Minimum optical phonon frequency and formation energy of crystals that contain scandium

Collected here are 17 crystals that contain scandium together with their minimum optical phonon frequency and formation energy, as calculated in the unnamed plane-wave code with LDA.

| crystal | structure | min. optical phonon at Γ (cm⁻¹) | formation energy (eV/atom) |
|---|---|---|---|
| Sc4C3 | R-3m | 99.8 | -0.344 |
| MgSc4Al2Cd | R-3m | 89.4 | -0.364 |
| Sc2AlCo | P4/mmm | 152.7 | -0.458 |
| Sc2Te2Se | I-4m2 | -43.8 | -1.094 |
| Y2ScGaN4 | R-3m | 80.2 | -1.599 |
| Sc3InN4 | Pm-3m | 161.1 | -1.661 |
| YSc2Al2N5 | Imm2 | -182.7 | -1.737 |
| Y2ScAlN4 | R-3m | 106.9 | -1.843 |
| Sc3AlN4 | Pm-3m | 67.8 | -1.999 |
| ScAgO2 | P3m1 | 26.3 | -2.108 |
| YSc2N3 | P-3m1 | 158.1 | -2.163 |
| Sc3TiN4 | Pm-3m | 248.0 | -2.256 |
| Sc2CdSnO6 | P-6m2 | -221.3 | -2.511 |
| ScAlGa2O6 | Cm | 107.3 | -2.893 |
| Sc2ZnSiO6 | I4/m | -302.0 | -2.971 |
| LiScO2 | P6_3/mmc | -141.9 | -3.143 |
| ScTaO4 | Pc | 135.2 | -3.552 |

The highest minimum optical phonon frequency belongs to Sc3TiN4 (248.0 cm⁻¹) and the lowest to Sc2ZnSiO6 (-302.0 cm⁻¹). The formation energy does not follow the minimum optical phonon frequency in any clear way here. The mean minimum optical phonon frequency is -66.1 cm⁻¹ for the 6 crystals that contain oxygen and 85.2 cm⁻¹ for those that do not. Negative values in the phonon table are how imaginary frequencies are written, so any structure whose row contains one is not stable in this form.